**Calculated maximum shift of a host atom and outward shift of the neighbours for point defects in crystals that contain silicon**

The table below lists the maximum shift of a host atom and outward shift of the neighbours of 9 point defects in crystals that contain silicon, all calculated with PBE in GPAW 26.7.0.

| crystal | crystal structure | defect | max. shift of a host atom (Å) | mean outward shift of neighbours (Å) |
|---|---|---|---|---|
| Si7Sn5 | P3m1 | Sn vacancy (site 5 of 5), cell of 35 atoms | 0.63 | -0.5 |
| Si3Ge7 | R3m | Ge-on-Si antisite (site 3 of 3), cell of 40 atoms | 0.05 | 0.0 |
| SiSn3 | P-4m2 | Si-on-Sn antisite (next to 4 Sn), cell of 32 atoms | 0.17 | -0.2 |
| Si3Ge2 | R3m | Si-on-Ge antisite (site 1 of 4), cell of 40 atoms | 0.05 | 0.0 |
| Ta10Si3Ge3 | Fmm2 | Ge vacancy (next to 1 Si and 8 Ta), cell of 31 atoms | 0.17 | -0.1 |
| Sc2Si2O7 | C2/m | Si-on-Sc antisite, cell of 33 atoms | 0.73 | -0.3 |
| SiGe5 | R3 | Si-on-Ge antisite (site 5 of 6), cell of 24 atoms | 0.05 | 0.0 |
| Mg4SiGeO8 | P3m1 | Mg vacancy (site 1 of 2), cell of 27 atoms | 0.16 | 0.1 |
| Si5Ge5Sn2 | P3m1 | Si-on-Ge antisite (site 2 of 5), cell of 36 atoms | 0.06 | 0.0 |

The outward shift of the neighbours ranges from -0.5 Å for the Sn vacancy in Si7Sn5 to 0.1 Å for the Mg vacancy in Mg4SiGeO8. Crystals with a larger outward shift of the neighbours mostly have a smaller maximum shift of a host atom, although this is a tendency rather than a strict rule. The Mg vacancy in Mg4SiGeO8 and the Ge-on-Si antisite in Si3Ge7 go against this. The outward shift of the neighbours is larger for the Mg vacancy in Mg4SiGeO8 (0.1 Å) than for the Ge-on-Si antisite in Si3Ge7 (0.0 Å), whereas the maximum shift of a host atom of the Mg vacancy in Mg4SiGeO8, 0.16 Å, is larger than that of the Ge-on-Si antisite in Si3Ge7, 0.05 Å. Averaged over the 6 crystals that contain germanium, the outward shift of the neighbours is 0.0 Å. For the remaining crystals the average is -0.3 Å.